Gap between filled and empty levels and maximum atomic spin moment computed for a set of hydrogen interstitials

The table lists gap between filled and empty levels and maximum atomic spin moment for 12 hydrogen interstitials, calculated with r2SCAN in the unnamed code. The geometries of the crystals come from an earlier relaxation with PBEsol.

| crystal | crystal structure | defect | gap between filled and empty levels (eV) | max. spin moment of an atom (μB) |
|---|---|---|---|---|
| C | diamond | H interstitial, cell of 55 atoms | 0.18 | 0.13 |
| SrCu2S2 | I4/mmm | H interstitial, cell of 46 atoms | 0.18 | 0.17 |
| CsRb3H4 | Pm-3m | H interstitial, cell of 33 atoms | 0.43 | 0.02 |
| Na3VO4 | I-42m | H interstitial, +2.4% biaxial strain in the (001) plane, cell of 33 atoms | 0.98 | 0.59 |
| GaCuW2O8 | P2 | H interstitial, cell of 25 atoms | 0.11 | 0.39 |
| AlInCu2O4 | C2/m | H interstitial, −0.5% biaxial strain in the (001) plane, cell of 33 atoms | 0.36 | 0.22 |
| HfSiO4 | I4_1/a | H interstitial, cell of 25 atoms | 0.00 | 0.16 |
| Na2Cu2TeO6 | C2/m | H interstitial, cell of 34 atoms | 0.06 | 0.65 |
| Co3O4 | Fd-3m | H interstitial, cell of 29 atoms | 0.00 | 2.29 |
| MgF2 | P4_2/mnm | H interstitial, cell of 25 atoms | 3.37 | 0.63 |
| Ca2Ti2MnO8 | C2/m | H interstitial, cell of 27 atoms | 0.17 | 2.94 |
| ZrHfGeSnO8 | I-4 | H interstitial, cell of 25 atoms | 1.97 | 0.55 |

In maximum atomic spin moment, the table spans from the H interstitial in CsRb3H4, at 0.02 μB, up to the H interstitial in Ca2Ti2MnO8, at 2.94 μB. No clear connection between gap between filled and empty levels and maximum atomic spin moment can be seen among these crystals.